Take 8 crystals of space group C2/m. Their band gap and maximum atomic spin moment were worked out with TPSS in VASP 6.6.1, and that is what the table shows. All crystal structures had been relaxed with PBE before these calculations were run. The mean atomic mass is just the formula worked out, not something the calculations produce.

```
crystal    mean atomic mass (u)  band gap (eV)  max. spin moment of an atom (μB)
HfV2IrO8                     50           0.00                             0.620
CoIr2Ru                     136           0.00                             1.283
Ti4CrWN6                     43           0.00                             2.135
MnGeS2                       48           0.33                             4.215
MnSnS2                       59           0.24                             4.238
MnPbS2                       82           0.50                             4.272
MnH4Br2O2                    28           2.19                             4.466
MnH4Cl2O2                    18           2.26                             4.484
```

There is a tendency here: where the band gap is larger, the maximum atomic spin moment is usually larger too. An exception is MnGeS2: its band gap is larger than that of MnSnS2 (0.33 eV against 0.24 eV), yet its maximum atomic spin moment is smaller (4.215 μB against 4.238 μB). The 5 crystals that contain manganese have a mean maximum atomic spin moment of 4.335 μB, while the others average 1.346 μB. The series MnGeS2 4.215 μB, MnSnS2 4.238 μB, MnPbS2 4.272 μB swaps a single element for the next one down its group, and the maximum atomic spin moment goes up each time. If you run down the column, MnH4Cl2O2 has the largest maximum atomic spin moment at 4.484 μB, and HfV2IrO8 has the smallest at 0.620 μB.